**Density, maximum zone-centre phonon frequency without LO shift and volume per atom of crystals of space group P3m1**

Below are 13 crystals of space group P3m1 with their density, maximum zone-centre phonon frequency without LO shift and volume per atom. All values were calculated in UPET 0.3.1 at the PET-MAD-S 1.6 level.

```
crystal     density (g/cm³)  max. phonon at Γ, no LO shift (cm⁻¹)  volume per atom (Å³)
Na4PI2N                3.14                                1015.3                  25.8
AlBSbP                 4.05                                 656.5                  19.5
Al3Ga3AsN5             4.86                                 781.2                  12.4
AlIn2Sb2As             5.18                                 345.9                  30.7
Si3Sn4C9               5.41                                1153.1                  12.8
Ga3As2N                5.49                                 579.0                  18.8
GaB2SbAs2              5.56                                 647.1                  18.1
WTeSO9                 5.72                                1054.5                  11.8
CdPb2Te2Se             5.92                                 146.2                  40.2
SnPb2Se2S              7.16                                 189.2                  28.0
Al2CuAu                8.57                                 347.9                  15.2
TaNbAs2                9.36                                 312.6                  18.8
Ta2Nb2CN3             11.29                                 661.9                  11.1
```

Range of maximum zone-centre phonon frequency without LO shift: from 146.2 cm⁻¹ for CdPb2Te2Se up to 1153.1 cm⁻¹ for Si3Sn4C9. Where the maximum zone-centre phonon frequency without LO shift is higher, the volume per atom tends to be smaller.

Compare Na4PI2N with Al2CuAu: Na4PI2N has the higher maximum zone-centre phonon frequency without LO shift (1015.3 cm⁻¹ against 347.9 cm⁻¹) but the larger volume per atom (25.8 Å³ against 15.2 Å³). Similar maximum zone-centre phonon frequency without LO shift, different volume per atom: AlIn2Sb2As has 345.9 cm⁻¹ and 30.7 Å³, Al2CuAu has 347.9 cm⁻¹ and 15.2 Å³.